## Overview of maximum gap near the Fermi level and distance to the site's neighbours in indium-doped crystals that contain sulfur

For 8 indium-doped crystals that contain sulfur, the table gives the maximum gap near the Fermi level and distance to the site's neighbours calculated with r2SCAN in VASP.

| crystal | crystal structure | defect | max. gap near the Fermi level (eV) | mean distance to neighbours (Å) |
|---|---|---|---|---|
| Cd5HgS6 | Pm | In-doped, cell of 24 atoms | 0.987 | 2.520 |
| PtS | P4_2/mmc | In-doped, cell of 32 atoms | 0.317 | 2.578 |
| AlTlS2 | P6_3/mmc | In-doped, cell of 32 atoms | 0.443 | 2.580 |
| Zn2SeS | P-4m2 | In-doped, cell of 32 atoms | 1.734 | 2.612 |
| ZnS | zinc blende | In-doped, cell of 32 atoms | 2.049 | 2.622 |
| Cd4Se3S | P-43m | In-doped, cell of 32 atoms | 0.996 | 2.622 |
| TiSn3S8 | R-3m | In-doped, cell of 24 atoms | 0.880 | 2.627 |
| Cu2HgSiS4 | Pmn2_1 | In-doped, cell of 32 atoms | 0.462 | 2.648 |

For this set of crystals, distance to the site's neighbours and maximum gap near the Fermi level vary without any clear connection. Close in distance to the site's neighbours (2.622 Å and 2.627 Å), In-doped ZnS and In-doped TiSn3S8 are clearly apart in maximum gap near the Fermi level (2.049 eV and 0.880 eV). Distance to the site's neighbours ranges from 2.520 Å for In-doped Cd5HgS6 to 2.648 Å for In-doped Cu2HgSiS4.